Data on crystals of space group P-6m2 that contain sulfur: volume per atom, formation energy, density of states near the Fermi level and density

The values in this table are calculated volume per atom, formation energy, density of states near the Fermi level and density for 8 crystals of space group P-6m2 that contain sulfur, obtained with r2SCAN as implemented in VASP 6.6.1.

\begin{tabular}{lrrrr}
\hline
crystal & volume per atom (Å³) & formation energy (eV/atom) & DOS within 0.2 eV of the Fermi level (states/eV per atom) & density (g/cm³) \\
\hline
Ba2Cu2CS & 20.75 & -0.27 & 0.2 & 5.9 \\
Li6CS & 12.04 & -0.38 & 0.1 & 1.5 \\
V2SiP2S2 & 16.34 & -0.38 & 0.4 & 3.7 \\
V2SiAs2S2 & 17.69 & -0.16 & 0.6 & 4.6 \\
SrCu4CS & 17.29 & 0.42 & 0.2 & 5.3 \\
SrAg4CS & 21.12 & 0.44 & 0.2 & 6.3 \\
TaInS2 & 20.97 & -1.01 & 0.3 & 7.1 \\
TaSbS2 & 20.88 & -0.84 & 0.2 & 7.3 \\
\hline
\end{tabular}

The density is highest for TaSbS2 (7.3 g/cm³) and lowest for Li6CS (1.5 g/cm³). A higher density is, as a rule, accompanied by a larger volume per atom. TaSbS2 and SrAg4CS go against this tendency. The density of TaSbS2 is higher (7.3 g/cm³ against 6.3 g/cm³), yet its volume per atom is smaller: 20.88 Å³ against 21.12 Å³. Density is the mean atomic mass divided by the volume per atom. With mass in u and volume in Å³, multiplying by 1.6605 gives g/cm³.